This table lists the band gaps of 10 crystals that contain sodium, calculated with PBE in SIESTA 5.4.2. The crystal structures were relaxed beforehand with r2SCAN. Mean atomic masses are derived from the formulas and do not depend on the calculations.

```
crystal                band gap (eV)  mean atomic mass (u)
Na2Si2O5 (Ccc2)                4.617                 20.24
NaLaHf2O6 (I-42m)              3.910                 61.49
NaHSeO4 (P2_1/c)               3.722                 23.85
NaLaZr2O6 (Amm2)               3.336                 44.03
NaScHf2O6 (Amm2)               3.249                 52.09
BaNaHfBiO6 (F-43m)             1.306                 64.38
BaNaHfBiO6 (P4_2/mmc)          1.264                 64.38
Na5AgTe3 (P-62m)               0.736                 67.29
NaMnBi (P4/nmm)                0.442                 95.64
NaAg4Sb2 (R-3m)                0.000                 99.71
```

Crystals with a higher mean atomic mass tend to have a smaller band gap, although the relation is not strict. The tendency does not hold for NaLaHf2O6 and NaLaZr2O6. Although the mean atomic mass of NaLaHf2O6 is higher (61.49 u compared with 44.03 u), its band gap, 3.910 eV, is larger than that of NaLaZr2O6, 3.336 eV. The band gap ranges from 0.000 eV for NaAg4Sb2 to 4.617 eV for Na2Si2O5.